**Data memo: volume per atom and density of states at the Fermi level of crystals that contain germanium**

Scope: 10 crystals that contain germanium. Quantities: volume per atom and density of states at the Fermi level. Method: PBE, run in CP2K. Unlike the other columns, the mean atomic mass is fixed by the formula alone.

| crystal | mean atomic mass (u) | volume per atom (Å³) | DOS at the Fermi level (states/eV per atom) |
|---|---|---|---|
| GeSn (wurtzite) | 95.7 | 30.14 | 0.025 |
| PdPtGe2 (P4mm) | 111.7 | 16.47 | 0.179 |
| Ge5Pb3 (Cm) | 123.1 | 30.95 | 0.198 |
| CoPtSiGe (Pm) | 88.7 | 14.32 | 0.204 |
| CoNiSi2Ge2 (R-3m) | 53.2 | 14.31 | 0.237 |
| CoPtSi2Ge2 (R-3m) | 75.9 | 15.77 | 0.262 |
| ZrSiGe2 (P3m1) | 66.1 | 25.55 | 0.276 |
| PdPtGe2 (Pmc2_1) | 111.7 | 16.92 | 0.309 |
| Zr2SiGe (Pmmm) | 70.8 | 18.96 | 0.417 |
| Ta2SiGe (Pmmm) | 115.7 | 16.44 | 0.425 |

Sorting by volume per atom gives no clear ordering of the density of states at the Fermi level. The volume per atom of PdPtGe2 (P4mm), 16.47 Å³, is close to that of Ta2SiGe, 16.44 Å³. Their densities of states at the Fermi level differ clearly: 0.179 states/eV per atom against 0.425 states/eV per atom. Ta2SiGe has the highest density of states at the Fermi level in the table, 0.425 states/eV per atom, and GeSn the lowest, 0.025 states/eV per atom. Mean density of states at the Fermi level: 0.303 states/eV per atom for the 6 crystals that contain silicon, 0.178 states/eV per atom for the rest.